Listed here are 13 films that contain tellurium together with their minimum direct gap and ionisation energy, which were computed with HSE06@PBE using GPAW. The geometries were taken from an earlier relaxation with PBE.

| crystal | crystal structure | film | minimum direct gap (eV) | ionisation energy (eV) |
|---|---|---|---|---|
| ZnCdTe2(11-20) | P3m1 | 6.8 Å | 2.580 | 5.945 |
| SrTe2(001) | Pa-3 | 7.9 Å | 2.395 | 5.641 |
| SrCdGeTe4(100) | – | 13 Å, Te at the surface | 1.113 | 5.770 |
| KInTe2(101) | I4/mcm | 11.3 Å | 2.111 | 5.272 |
| As2Te3(100) | C2/m | 7.0 Å | 1.188 | 5.080 |
| LiInTe2(110) | I-42d | 4.6 Å | 2.446 | 6.011 |
| Te5Se(100) | P2 | 11.6 Å | 0.891 | 5.261 |
| ZnBeTeS(11-20) | R3m | 5.9 Å | 2.228 | 5.991 |
| HgTe(10-10) | P3_121 | 6.8 Å | 1.273 | 5.169 |
| ZnCdTeSe(11-20) | R3m | 8.8 Å | 2.167 | 6.014 |
| ZnCd2Te3(11-20) | P3m1 | 9.2 Å | 2.120 | 5.762 |
| GaInTeSe(100) | C2 | 12.7 Å | 1.456 | 5.408 |
| Cd7Te2S5(110) | – | 15 Å, Te at the surface | 1.328 | 5.454 |

The ionisation energy and the minimum direct gap tend to rise together: where the ionisation energy is higher, the minimum direct gap is mostly larger too. This is not without exceptions. SrCdGeTe4(100), whose ionisation energy of 5.770 eV is higher than that of KInTe2(101) (5.272 eV), has a minimum direct gap of 1.113 eV, which is smaller than the 2.111 eV of KInTe2(101). Averaged over the 4 entries that contain zinc, the ionisation energy is 5.928 eV, compared with 5.452 eV for the rest.